Table of maximum atomic spin moment, maximum gap near the Fermi level and maximum shift of a host atom, chlorine vacancies

Calculations with r2SCAN in VASP gave the maximum atomic spin moment, maximum gap near the Fermi level and maximum shift of a host atom shown here. The set covers 15 chlorine vacancies.

```
crystal	crystal structure	defect	max. spin moment of an atom (μB)	max. gap near the Fermi level (eV)	max. shift of a host atom (Å)
BaClF	P4/nmm	Cl vacancy, cell of 23 atoms	0.02	4.62	0.02
NaCl	rock salt	Cl vacancy, cell of 31 atoms	0.01	4.34	0.01
BaCl2	Pnma	Cl vacancy (12-fold site), cell of 23 atoms	0.02	4.25	0.12
KNa4Cl5	R-3m	Cl vacancy (site 1 of 3), cell of 29 atoms	0.02	4.14	0.02
K2BrCl	P4/mmm	Cl vacancy, cell of 31 atoms	0.01	3.99	0.06
Na3BrCl2	I4/mmm	Cl vacancy, cell of 29 atoms	0.01	3.95	0.03
LaCl3	P6_3/m	Cl vacancy, cell of 23 atoms	0.15	3.86	0.14
YClO	P4/nmm	Cl vacancy, cell of 23 atoms	0.07	3.56	0.16
AlCl3	–	Cl vacancy, sheet, cell of 31 atoms	0.09	3.04	0.25
Li6VCl8	Fm-3m	Cl vacancy (5-fold site), cell of 29 atoms	2.91	2.83	0.17
K5ICl4	R-3m	Cl vacancy (site 2 of 2), cell of 29 atoms	0.01	2.73	0.04
Li3ClO	Pm-3m	Cl vacancy, cell of 39 atoms	0.02	2.51	0.01
K2PdCl4	P4/mmm	Cl vacancy, cell of 27 atoms	0.68	1.90	0.23
RbNiCl3	P6_3/mmc	Cl vacancy, cell of 29 atoms	1.58	1.09	0.15
Cs2TeCl6	Fm-3m	Cl vacancy, cell of 35 atoms	0.37	1.02	0.24
```

Mean maximum shift of a host atom: 0.02 Å for the 3 crystals that contain sodium, 0.13 Å for the others. A larger maximum atomic spin moment usually goes with a larger maximum shift of a host atom in this table. Compare the Cl vacancy in Li3ClO and the Cl vacancy in K2BrCl. The Cl vacancy in Li3ClO has the larger maximum atomic spin moment, 0.02 μB against 0.01 μB. Its maximum shift of a host atom, 0.01 Å, is still smaller than the 0.06 Å of the Cl vacancy in K2BrCl.